Here we summarize PBEsol calculations in the unnamed code of the density of states near the Fermi level and density for 17 crystals that contain calcium.

| crystal | DOS within 0.2 eV of the Fermi level (states/eV per atom) | density (g/cm³) |
|---|---|---|
| Ca2LiRuO6 (I4/m) | 0.45 | 4.355 |
| SrCaNb2O6 (Fm-3m) | 0.23 | 5.311 |
| CaYMg4 (F-43m) | 0.70 | 2.382 |
| SrCaCu2P2 (P-3m1) | 0.15 | 4.634 |
| CaPdS2O (Cmcm) | 0.49 | 4.449 |
| Ca3La3CdPb (R-3m) | 1.10 | 5.686 |
| CaMg5GeSnO2 (Amm2) | 0.12 | 3.853 |
| CaPt6B2 (P6/mmm) | 0.29 | 14.146 |
| CaMnBi2 (P4/nmm) | 0.64 | 8.251 |
| Ca2Ti2O5 (P4/mmm) | 0.36 | 3.969 |
| CaGaC (P4/nmm) | 0.77 | 3.958 |
| Ca3Li3CdPb (R-3m) | 0.77 | 3.555 |
| BaCaRu2O6 (Pm) | 0.54 | 6.520 |
| CaCu2Sn2 (I4/mmm) | 0.33 | 6.444 |
| CaAlGe (P-6m2) | 0.34 | 3.479 |
| CaFeSO (P6_3mc) | 0.60 | 3.654 |
| CaVAsBr (Pmm2) | 0.47 | 4.245 |

We see no clear trend linking the density of states near the Fermi level to the density in this set. The density of states near the Fermi level spans from 0.12 states/eV per atom for CaMg5GeSnO2 to 1.10 states/eV per atom for Ca3La3CdPb.